### Summary of surface energy, electron affinity, ionisation energy and minimum direct gap in films that contain iodine

For 14 films that contain iodine, we calculated the surface energy, electron affinity, ionisation energy and minimum direct gap with r2SCAN, using GPAW, and collect the results here.

| crystal | crystal structure | film | surface energy (J/m²) | electron affinity (eV) | ionisation energy (eV) | minimum direct gap (eV) |
|---|---|---|---|---|---|---|
| Ca2PI(11-20) | R-3m | 12.9 Å | 0.780 | 2.16 | 4.0 | 1.8 |
| CaI2(001) | Pnnm | 13.7 Å | 0.286 | 2.24 | 6.4 | 4.2 |
| CsBaI3(010) | Pnma | 10.5 Å | 0.195 | 1.88 | 6.1 | 4.2 |
| Ca3H2I4(100) | I4/mmm | 13.4 Å | 0.171 | 3.37 | 6.4 | 3.0 |
| Cs2PdI6(100) | I4/mmm | 4.6 Å | 0.140 | 4.87 | 6.0 | 1.1 |
| Cs2IBr(110) | P4/mmm | 6.2 Å | 0.140 | 0.97 | 5.4 | 4.4 |
| RbKIBr(110) | P4/mmm | 3.5 Å | 0.125 | 1.12 | 5.9 | 4.8 |
| CsICl2(10-10) | R-3m | 3.6 Å | 0.114 | 3.64 | 6.9 | 3.2 |
| Cu2HgI4(101) | I-42m | 10.8 Å | 0.112 | 4.13 | 5.4 | 1.3 |
| InI(010) | Cmcm | 6.2 Å | 0.099 | 2.53 | 5.0 | 2.6 |
| CsI(001) | rock salt | 7.8 Å | 0.079 | 1.06 | 5.7 | 4.6 |
| Rb2PtI6(111) | Fm-3m | 6.4 Å | 0.070 | 4.64 | 5.8 | 1.2 |
| Cs2TeI6(111) | Fm-3m | 6.7 Å | 0.064 | 4.07 | 6.0 | 2.0 |
| Cs2ZrI6(111) | Fm-3m | 6.7 Å | 0.061 | 3.66 | 6.0 | 2.4 |

Of all entries, RbKIBr(110) has the largest minimum direct gap, at 4.8 eV, and Cs2PdI6(100) the smallest, at 1.1 eV. On the whole, entries whose minimum direct gap is larger show a smaller electron affinity. Despite a minimum direct gap of 3.2 eV, larger than the 1.8 eV of Ca2PI(11-20), CsICl2(10-10) has an electron affinity of 3.64 eV, which is larger than the 2.16 eV of Ca2PI(11-20).